The table holds calculated density and volume per atom. It covers 8 crystals of two elements. The method is SCAN, and the program is VASP. Unlike the other columns, the mean atomic mass needs no calculation. It is fixed by the formula.

| crystal | structure | density (g/cm³) | mean atomic mass (u) | volume per atom (Å³) |
|---|---|---|---|---|
| HfO2 | Pca2_1 | 10.713 | 70 | 10.88 |
| Ta4W5 | P-3m1 | 18.625 | 183 | 16.28 |
| ScRh | CsCl type | 7.531 | 74 | 16.30 |
| HfTi | WC type | 9.642 | 113 | 19.49 |
| ScAs | rock salt | 4.858 | 60 | 20.49 |
| SrS | rock salt | 3.617 | 60 | 27.47 |
| NbTe4 | P4/mcc | 6.735 | 121 | 29.75 |
| MgTe | P4_2/mnm | 3.607 | 76 | 34.96 |

- Where the density is higher, the volume per atom is usually smaller.
- Ta4W5 and HfO2 run against this tendency. The density of Ta4W5 is higher, at 18.625 g/cm³ against 10.713 g/cm³. Yet its volume per atom is larger, at 16.28 Å³ against 10.88 Å³.
- Compared with HfO2, the crystal Ta4W5 has more volume per atom and a higher density. Heavier atoms explain this. The mean atomic masses are 183 u for Ta4W5 and 70 u for HfO2.